### Calculated effective electron mass, formation energy and effective hole mass of crystals of three elements

This table gives the effective electron mass, formation energy and effective hole mass of 7 crystals of three elements as calculated with r2SCAN-L in VASP.

| crystal | structure | electron mass (mₑ) | formation energy (eV/atom) | hole mass (mₑ) |
|---|---|---|---|---|
| Sc2CdO4 | R3m | 0.50 | -2.92 | 1.603 |
| ZrPtGe | half-Heusler | 1.14 | -1.00 | 0.375 |
| B5As4P | R3m | 0.32 | -0.13 | 0.245 |
| CsYSe2 | R-3m | 0.50 | -1.94 | 0.517 |
| CsScSe2 | R-3m | 0.60 | -1.75 | 0.449 |
| BaAsH | R3m | 0.44 | -0.88 | 0.341 |
| Zn3TeS2 | P3m1 | 0.16 | -0.74 | 0.301 |

The orders by formation energy and by effective hole mass are exact opposites, with no crystal out of line. In the formation energy column, the top value is found for B5As4P and the bottom value for Sc2CdO4, -0.13 eV/atom and -2.92 eV/atom respectively.